### Results for crystals that contain zinc: volume per atom, density and minimum direct gap

For 8 crystals that contain zinc I computed the volume per atom, density and minimum direct gap with PBEsol+D3 in SIESTA 5.4.2. The table gives the results. I list the mean atomic mass for reference. It comes from the formula, not from the calculations.

```
crystal	mean atomic mass (u)	volume per atom (Å³)	density (g/cm³)	minimum direct gap (eV)
MgZnCl4 (C2/m)	38.58	20.684	3.097	4.68
MgZnO2 (Cm)	30.42	11.790	4.285	1.89
Zn4S3O (Cm)	46.71	17.047	4.550	0.84
Zn2TeSe (Pmn2_1)	84.33	25.063	5.587	0.96
ZnTe (P6_3mc)	96.49	28.240	5.674	1.40
Zn3CdO4 (Cm)	46.57	12.681	6.098	0.41
Zn2CdO3 (Cmc2_1)	48.53	12.958	6.219	0.36
Ba2Zn3As2O2 (I4/mmm)	72.52	18.195	6.618	0.48
```

The density and the minimum direct gap tend to run against each other: a higher density mostly comes with a smaller minimum direct gap. An exception to this tendency: ZnTe has a density of 5.674 g/cm³, above the 4.550 g/cm³ of Zn4S3O, but its minimum direct gap (1.40 eV) is larger than that of Zn4S3O (0.84 eV).

The mean minimum direct gap is 0.80 eV for the 5 crystals that contain oxygen and 2.35 eV for the remaining ones. At the top of the range in minimum direct gap is MgZnCl4 with 4.68 eV, at the bottom Zn2CdO3 with 0.36 eV.